Listed here are 10 crystals of two elements with their densities of states at the Fermi level. These are calculated values, obtained with LDA in GPAW, not measurements. Before these calculations, the structures had been relaxed with another method, PBE+D3(BJ). The mean atomic mass listed here follows from the formula alone and is not an output of the calculations.

| crystal | structure | DOS at the Fermi level (states/eV per atom) | mean atomic mass (u) |
|---|---|---|---|
| YCl | R-3m | 1.963 | 62.18 |
| HfCl3 | P-31m | 0.727 | 71.21 |
| InS | P6_3/mmc | 0.533 | 73.44 |
| GaTe | rock salt | 0.375 | 98.66 |
| InS | NiAs type | 0.314 | 73.44 |
| ZrCl | R-3m | 0.305 | 63.34 |
| In2Te3 | R-3m | 0.255 | 122.49 |
| HfCl | R-3m | 0.242 | 106.97 |
| InAs | P4/nmm | 0.188 | 94.87 |
| GaTe | P6_3/mmc | 0.015 | 98.66 |

Of the crystals listed, YCl has the highest density of states at the Fermi level, at 1.963 states/eV per atom, and GaTe (P6_3/mmc) has the lowest density of states at the Fermi level, at 0.015 states/eV per atom. The mean atomic mass and the density of states at the Fermi level tend to run in opposite directions here. Where the mean atomic mass is higher, the density of states at the Fermi level is mostly lower. InS (P6_3/mmc) and ZrCl show an exception. The mean atomic mass is higher for InS (P6_3/mmc) (73.44 u, against 63.34 u for ZrCl), yet the density of states at the Fermi level of InS (P6_3/mmc) is higher: 0.533 states/eV per atom against 0.305 states/eV per atom.